# Data on volume per atom and longitudinal speed of sound for crystals that contain germanium

Using MACE with MACE-MPA-0, we calculated the volume per atom and longitudinal speed of sound of 16 crystals that contain germanium, and the results are collected in the table. Values of mean atomic mass follow from the formula alone.

| crystal | structure | volume per atom (Å³) | longitudinal speed of sound (km/s) | mean atomic mass (u) |
|---|---|---|---|---|
| HfGeO4 | Pc | 10.710 | 6.0 | 52.52 |
| Hf4TiSiGeSnO16 | Pmmm | 11.443 | 6.7 | 51.55 |
| ZrHfSiGeO8 | I-4m2 | 11.622 | 7.2 | 41.54 |
| Ca2GeO4 | Pbam | 12.275 | 7.2 | 30.97 |
| GeC | zinc blende | 12.360 | 7.7 | 42.32 |
| ZrGeO4 | P2/c | 12.792 | 6.4 | 37.98 |
| ZrSi3GeSnN8 | Pm | 12.794 | 6.1 | 34.21 |
| NiPtSiGe | Pmc2_1 | 14.438 | 4.8 | 88.62 |
| Ni2PdPtGe4 | Pm | 15.262 | 4.4 | 88.68 |
| Ti3NbSi2Ge2 | Pmmm | 15.812 | 5.9 | 54.74 |
| Ta2NbGe6 | C222 | 16.233 | 5.8 | 98.95 |
| Hf3Rh3SiGe2 | P-6 | 16.455 | 5.0 | 113.06 |
| Si11Ge | P3m1 | 20.644 | 7.8 | 31.80 |
| Si18GeSn | Cm | 21.264 | 7.2 | 34.84 |
| Ge7Sn | Cm | 24.855 | 4.7 | 78.39 |
| Ca6Ge2SO | C2/m | 24.862 | 5.0 | 43.38 |

Si11Ge has the highest longitudinal speed of sound in the table, at 7.8 km/s, and Ni2PdPtGe4 the lowest, at 4.4 km/s. As a rule, though not always, the entries with a higher longitudinal speed of sound show a lower mean atomic mass. GeC and ZrSi3GeSnN8 run against this tendency: GeC has the higher longitudinal speed of sound of the two (7.7 km/s against 6.1 km/s), yet its mean atomic mass is higher (42.32 u against 34.21 u). Similar longitudinal speed of sound need not mean similar mean atomic mass: Ti3NbSi2Ge2 (5.9 km/s, 54.74 u) and Ta2NbGe6 (5.8 km/s, 98.95 u) show this.